**Calculated defect formation energy, outward shift of the neighbours and maximum shift of a host atom of point defects in crystals that contain magnesium**

Below are 10 point defects in crystals that contain magnesium with their defect formation energy, outward shift of the neighbours and maximum shift of a host atom, as calculated using VASP 6.6.1 with PBEsol.

```
crystal,crystal structure,defect,defect formation energy (eV),mean outward shift of neighbours (Å),max. shift of a host atom (Å)
CaMgTe2,P3m1,"Ca-on-Mg antisite, +1.2% biaxial strain in the (0001) plane, cell of 36 atoms",-1.3,0.2,0.49
Mg6Te2SeS3,Pmm2,"S-on-Te antisite (site 2 of 2), cell of 24 atoms",-1.2,-0.2,0.26
Mg4TeSe2S,Cm,"S-on-Te antisite, cell of 32 atoms",-1.2,-0.3,0.28
Mg10InAs,Amm2,"As-on-Mg antisite (site 1 of 7), cell of 36 atoms",-0.6,-0.1,1.31
Mg2Zn2SeS3,P3m1,"Se-on-S antisite (next to 3 Mg and 1 Zn), cell of 32 atoms",0.5,0.1,0.09
Mg2AlB6,P6/mmm,"B vacancy (site 1 of 2), cell of 35 atoms",2.6,0.1,0.11
Mg2Zn4Te3S3,P3m1,"Te vacancy (site 3 of 3), cell of 35 atoms",2.9,-0.4,0.64
MgCdSe2,I-42d,"Mg vacancy, cell of 31 atoms",4.9,-0.2,0.18
MgZnO2,P-4m2,"Mg vacancy, cell of 31 atoms",8.4,0.2,0.21
Mg2SiO4,Pbam,"Si vacancy, cell of 27 atoms",13.7,0.3,0.30
```

Of all entries, the As-on-Mg antisite in Mg10InAs has the largest maximum shift of a host atom at 1.31 Å, while the Se-on-S antisite in Mg2Zn2SeS3 has the smallest at 0.09 Å. Across these crystals, maximum shift of a host atom shows no clear dependence on defect formation energy.